For 12 crystals of three elements, the table gives the effective electron mass, band gap and effective hole mass as calculated with LDA in GPAW. All crystal structures were relaxed beforehand with HSE06+D3.

| crystal | structure | electron mass (mₑ) | band gap (eV) | hole mass (mₑ) |
|---|---|---|---|---|
| Al3GaTe10 | P1 | 0.48 | 0.7 | 0.54 |
| GeSeS | P2_1/c | 0.71 | 1.6 | 0.60 |
| CaCl2O4 | Ccce | 0.76 | 2.7 | 2.84 |
| CuCN | P6mm | 0.52 | 2.7 | 2.55 |
| Ga2SnI6 | R3 | 0.47 | 1.8 | 1.29 |
| ZrW2O8 | P-3m1 | 0.73 | 3.2 | 4.59 |
| Ga8Se5S3 | P3m1 | 0.17 | 0.9 | 0.34 |
| AgCN | P6mm | 0.43 | 2.0 | 1.39 |
| AlGa3Te10 | P1 | 0.47 | 0.5 | 0.50 |
| MoH3F3 | R3m | 2.53 | 2.2 | 1.46 |
| GeSeS | Pc | 0.72 | 1.6 | 0.55 |
| SiBiTe3 | R-3 | 0.11 | 0.7 | 0.67 |

- Of all entries, ZrW2O8 has the largest band gap and AlGa3Te10 the smallest band gap, with 3.2 eV and 0.5 eV.
- In general, the effective hole mass is larger for crystals whose band gap is larger.
- GeSeS (Pc) runs against this tendency: its band gap is larger than that of SiBiTe3 (1.6 eV vs. 0.7 eV), but its effective hole mass is smaller (0.55 mₑ vs. 0.67 mₑ).
- The mean band gap is 0.6 eV for the 3 crystals that contain tellurium and 2.1 eV for the others.